Calculated lattice parameter b and volume per atom for a set of crystals of space group Pm that contain sulfur

The following table summarizes calculated lattice parameter b and volume per atom for 12 crystals of space group Pm that contain sulfur. The calculations employed LDA as implemented in CP2K 2026.2.

```
crystal	b (Å)	volume per atom (Å³)
Co2Sb2PS	3.419	16.1
VSnSe2S2	3.437	20.6
GeSnSe2S2	3.601	21.5
Ge6Te2Se3S	3.950	22.5
Al8Se7S	3.679	23.6
Zn2CdHgSe3S	4.048	23.8
Sb4TeSe3S2	4.005	25.8
Sn6Te2Se3S	4.229	26.9
GeSnSb4Te5S3	4.099	27.5
Pb6Te2Se3S	4.306	28.2
Bi2Sb6Te6Se5S	4.153	28.6
In4Te2SeS	4.105	30.5
```

- Crystals with a larger lattice parameter b tend to have a larger volume per atom.
- This tendency is not without exceptions. Although Sn6Te2Se3S has the larger lattice parameter b (4.229 Å against 4.105 Å for In4Te2SeS), its volume per atom of 26.9 Å³ is smaller than that of In4Te2SeS, 30.5 Å³.
- Among the crystals considered, In4Te2SeS has the largest volume per atom (30.5 Å³), while Co2Sb2PS has the smallest (16.1 Å³).
- Along Ge6Te2Se3S 22.5 Å³, Sn6Te2Se3S 26.9 Å³, Pb6Te2Se3S 28.2 Å³, the volume per atom grows with each step down the group.
- Separating the 7 crystals that contain tellurium from the rest gives mean volume per atom values of 27.1 Å³ and 21.1 Å³, respectively.